**Calculated mean nearest-neighbour distance and density for crystals that contain rhodium**

For 10 crystals that contain rhodium I computed the mean nearest-neighbour distance and density with MACE-MPA-0 in MACE, and the results are collected in the table below. The mean atomic mass is included for reference and follows from the formula, not from any calculation.

```
crystal            mean nearest-neighbour distance (Å)  density (g/cm³)  mean atomic mass (u)
Hf2Al3Rh (R-3m)                                   2.72              8.9                 90.14
Rh2IrSn (I4/mmm)                                  2.78             14.0                129.19
RhPb (P6/mmm)                                     2.81             11.9                155.06
NiRhAs (P4/nmm)                                   2.39              9.8                 78.84
NiCuRh4S8 (F-43m)                                 2.28              5.6                 56.45
La2CdRh2 (P4/mbm)                                 2.92              8.4                119.21
LaRhSn (P-62m)                                    2.93              8.6                120.18
Pt7Rh (P4/mmm)                                    2.74             19.3                183.56
LiRh (WC type)                                    2.65              6.8                 54.92
Ga2RhRu (Heusler)                                 2.63             10.2                 85.86
```

- The mean nearest-neighbour distance spans from 2.28 Å for NiCuRh4S8 up to 2.93 Å for LaRhSn.
- Crystals with a higher mean atomic mass tend to have a larger mean nearest-neighbour distance as well, though the trend is not strict.
- This does not hold for Pt7Rh and La2CdRh2: the mean atomic mass of Pt7Rh is higher (183.56 u compared with 119.21 u), but its mean nearest-neighbour distance is smaller, 2.74 Å against 2.92 Å.
- Likewise, the mean atomic mass of RhPb is higher than that of LaRhSn (155.06 u compared with 120.18 u), although its mean nearest-neighbour distance (2.81 Å) is smaller than the 2.93 Å found for LaRhSn.